**Calculated mean nearest-neighbour distance and band gap for crystals of three elements**

The mean nearest-neighbour distance and band gap given below were computed for 6 crystals of three elements at the r2SCAN+D3(BJ) level, with GPAW used for all runs.

```json
[
  {"crystal": "Zn2PBr", "structure": "P3m1", "mean nearest-neighbour distance (Å)": 2.3492, "band gap (eV)": 0.235},
  {"crystal": "In3As2P", "structure": "Imm2", "mean nearest-neighbour distance (Å)": 2.5733, "band gap (eV)": 0.464},
  {"crystal": "In2SeS", "structure": "P-3m1", "mean nearest-neighbour distance (Å)": 2.5807, "band gap (eV)": 1.061},
  {"crystal": "GaCuI4", "structure": "P2/m", "mean nearest-neighbour distance (Å)": 2.7941, "band gap (eV)": 0.000},
  {"crystal": "Cd2AgAu", "structure": "Heusler", "mean nearest-neighbour distance (Å)": 2.8763, "band gap (eV)": 0.000},
  {"crystal": "BiTeI", "structure": "P3m1", "mean nearest-neighbour distance (Å)": 3.1171, "band gap (eV)": 1.481}
]
```

The band gap of In3As2P (0.464 eV) and that of In2SeS (1.061 eV) differ clearly, even though their mean nearest-neighbour distance is almost the same (2.5733 Å and 2.5807 Å). The values of band gap show no clear dependence on mean nearest-neighbour distance here.